The table holds calculated defect formation energy and density of states near the Fermi level. It covers 10 tellurium vacancies in crystals that contain tellurium. The method is rVV10, and the program is VASP.

```
crystal      crystal structure                                       defect  defect formation energy (eV)  DOS within 0.4 eV of the Fermi level (states/eV per atom)
GaAuSb2Te5                P3m1   Te vacancy (site 4 of 5), cell of 35 atoms                           1.2                                                       0.48
ZrTe2                CdI2 type                 Te vacancy, cell of 26 atoms                           2.5                                                       0.41
Ge3Bi2Te6                  R3m   Te vacancy (site 2 of 6), cell of 32 atoms                           1.9                                                       0.36
TiWMo2Te8                 Imm2   Te vacancy (site 3 of 4), cell of 23 atoms                           2.8                                                       0.58
Sc2GeTe2Se2                R3m  Te vacancy (next to 3 Ge), cell of 27 atoms                           1.8                                                       0.29
Ge2SnSb2Te6                R3m   Te vacancy (site 6 of 6), cell of 32 atoms                           1.9                                                       0.34
NbMoTe4                  P-6m2  Te vacancy (next to 3 Nb), cell of 23 atoms                           1.8                                                       0.31
Zr3Te2                  I4/mmm                 Te vacancy, cell of 24 atoms                           1.4                                                       0.87
Sn2TeSeS2                   P1   Te vacancy (site 1 of 2), cell of 23 atoms                           0.4                                                       0.27
VMoTe3S                   P3m1   Te vacancy (site 1 of 3), cell of 23 atoms                           1.1                                                       0.46
```

No clear trend links density of states near the Fermi level and defect formation energy in these data. The density of states near the Fermi level ranges from 0.27 states/eV per atom for the Te vacancy in Sn2TeSeS2 to 0.87 states/eV per atom for the Te vacancy in Zr3Te2.

Each defect energy assumes exchange of atoms with the pure elements. No charged defects are considered.